Computed maximum gap near the Fermi level and defect formation energy across oxygen interstitials

This table contains 8 oxygen interstitials and their maximum gap near the Fermi level and defect formation energy, each calculated with PBEsol in VASP.

```json
[
  {"crystal": "CaF2", "crystal structure": "fluorite", "defect": "O interstitial, cell of 49 atoms", "max. gap near the Fermi level (eV)": 4.967, "defect formation energy (eV)": 3.55},
  {"crystal": "SrAl4O7", "crystal structure": "C2/c", "defect": "O interstitial, cell of 25 atoms", "max. gap near the Fermi level (eV)": 3.161, "defect formation energy (eV)": 1.01},
  {"crystal": "La2SO2", "crystal structure": "P-3m1", "defect": "O interstitial, cell of 31 atoms", "max. gap near the Fermi level (eV)": 2.514, "defect formation energy (eV)": -0.66},
  {"crystal": "Si5SnN8", "crystal structure": "R-3m", "defect": "O interstitial, cell of 29 atoms", "max. gap near the Fermi level (eV)": 2.069, "defect formation energy (eV)": 0.29},
  {"crystal": "TaNbO5", "crystal structure": "Pmc2_1", "defect": "O interstitial, cell of 29 atoms", "max. gap near the Fermi level (eV)": 1.974, "defect formation energy (eV)": 1.12},
  {"crystal": "ScZnInO4", "crystal structure": "R3m", "defect": "O interstitial, +3% biaxial strain in the (0001) plane, cell of 29 atoms", "max. gap near the Fermi level (eV)": 1.419, "defect formation energy (eV)": 0.69},
  {"crystal": "Al2In5P7", "crystal structure": "R3m", "defect": "O interstitial, cell of 43 atoms", "max. gap near the Fermi level (eV)": 1.069, "defect formation energy (eV)": -2.51},
  {"crystal": "Ba2ZnN2", "crystal structure": "I4/mmm", "defect": "O interstitial, cell of 26 atoms", "max. gap near the Fermi level (eV)": 0.432, "defect formation energy (eV)": -1.56}
]
```

The defect formation energy is mostly higher where the maximum gap near the Fermi level is larger, though not in every case. The O interstitial in La2SO2 and the O interstitial in TaNbO5 run against this tendency: the O interstitial in La2SO2 has the larger maximum gap near the Fermi level (2.514 eV against 1.974 eV), yet its defect formation energy is lower (−0.66 eV against 1.12 eV). All defects are neutral, and their energies refer to atoms exchanged with the pure elements.